This page gives calculated distance to the site's neighbours and change in volume per atom for 8 point defects in crystals that contain nitrogen. The calculations were done in VASP at the PBEsol level.

```
crystal   crystal structure                                                              defect  mean distance to neighbours (Å)  change in volume (%)
YSc2N3                 Immm                                                             16.7% C                           2.3500                   1.7
Sc3InN4              I4/mmm                                                             12.5% C                           2.2762                   1.3
YSc2InN4               P4mm                                          Zr-doped, cell of 32 atoms                           2.2671                   0.2
TaNbN2                 Pmm2                                                             12.5% C                           2.2174                   0.6
Ga2InN3                P3m1                                          Sb-doped, cell of 36 atoms                           2.1834                   0.8
InN             zinc blende                                          Zn-doped, cell of 32 atoms                           2.0472                  −1.6
Mg3VN3                 Cmcm                                           O-doped, cell of 28 atoms                           1.9087                  −0.1
Al2PN                  P3m1  Si-doped, −2% biaxial strain in the (0001) plane, cell of 36 atoms                           1.8048                  −0.1
```

The distance to the site's neighbours ranges from 1.8048 Å for Si-doped Al2PN up to 2.3500 Å for YSc2N3 with 16.7% C. On the whole, the distance to the site's neighbours and the change in volume per atom go up together: a larger distance to the site's neighbours tends to come with a larger change in volume per atom. The trend breaks for Zr-doped YSc2InN4 and Sb-doped Ga2InN3. Zr-doped YSc2InN4 has a distance to the site's neighbours of 2.2671 Å and Sb-doped Ga2InN3 one of 2.1834 Å, yet the change in volume per atom is 0.2 % for Zr-doped YSc2InN4 and 0.8 % for Sb-doped Ga2InN3, so smaller for Zr-doped YSc2InN4. The 3 crystals that contain scandium have a mean distance to the site's neighbours of 2.2978 Å, the others one of 2.0323 Å.